We calculated the band gap and volume per atom of 7 crystals that contain nitrogen with rev-vdW-DF2, using Quantum ESPRESSO 7.5, and collected the results in the table below.

| crystal | structure | band gap (eV) | volume per atom (Å³) |
|---|---|---|---|
| In2NCl | Pmn2_1 | 0.8 | 21.773 |
| GaN | Fmm2 | 0.7 | 13.563 |
| B2AsN | Pmm2 | 0.6 | 13.706 |
| B6AsN5 | P-6m2 | 0.3 | 10.701 |
| GaB5As2N4 | P3m1 | 0.0 | 11.498 |
| AlPN2 | Pmma | 0.0 | 11.829 |
| B2PN | P-3m1 | 0.0 | 7.845 |

Crystals with a larger volume per atom tend to have a larger band gap as well, though not in every case. For AlPN2 against B6AsN5 it works the other way: the larger volume per atom belongs to AlPN2 (11.829 Å³ against 10.701 Å³), but the band gap of AlPN2 is smaller (0.0 eV against 0.3 eV).